This page collects calculated outward shift of the neighbours and maximum shift of a host atom for 13 point defects in crystals that contain silicon. The calculations were carried out in LAMMPS at the Tersoff level.

```
crystal,crystal structure,defect,mean outward shift of neighbours (Å),max. shift of a host atom (Å)
Si3Ge,R3m,"Si vacancy (next to 4 Si), cell of 27 atoms",-0.623,2.51
SiO2,P2_1,"O vacancy (site 1 of 4), cell of 35 atoms",-0.297,1.01
Si5C3,Cm,"Si vacancy (next to 4 C), cell of 31 atoms",0.499,0.55
Si7C,P-43m,"C-on-Si antisite (next to 1 C), cell of 32 atoms",-0.316,0.35
Si4Ge,I-4m2,"Si vacancy (site 2 of 5), cell of 49 atoms",0.261,0.26
Si15Ge,Amm2,"Si vacancy (site 3 of 8), cell of 31 atoms",0.174,0.21
SiGe6,C2/m,"Ge vacancy (site 1 of 6), cell of 41 atoms",0.135,0.20
SiGe7,R3m,"Ge vacancy (site 1 of 3), +1.6% biaxial strain in the (111) plane, cell of 31 atoms",0.172,0.19
SiGe15,Pm,"Ge vacancy (site 14 of 15), cell of 31 atoms",0.087,0.10
Si5Ge,Cm,"Ge-on-Si antisite (site 5 of 10), cell of 36 atoms",0.037,0.05
SiGe,P3m1,"Si-on-Ge antisite (next to 3 Ge and 1 Si), cell of 32 atoms",-0.029,0.04
SiGe3,P3m1,"Si-on-Ge antisite (site 3 of 6), cell of 32 atoms",-0.029,0.04
SiGe2,P3m1,"Si-on-Ge antisite (site 3 of 8), cell of 36 atoms",-0.032,0.03
```

Of all crystals in the table, the Si vacancy in Si3Ge has the smallest outward shift of the neighbours (−0.623 Å) and the Si vacancy in Si5C3 the largest (0.499 Å). Between outward shift of the neighbours and maximum shift of a host atom, no clear connection can be made out for these crystals.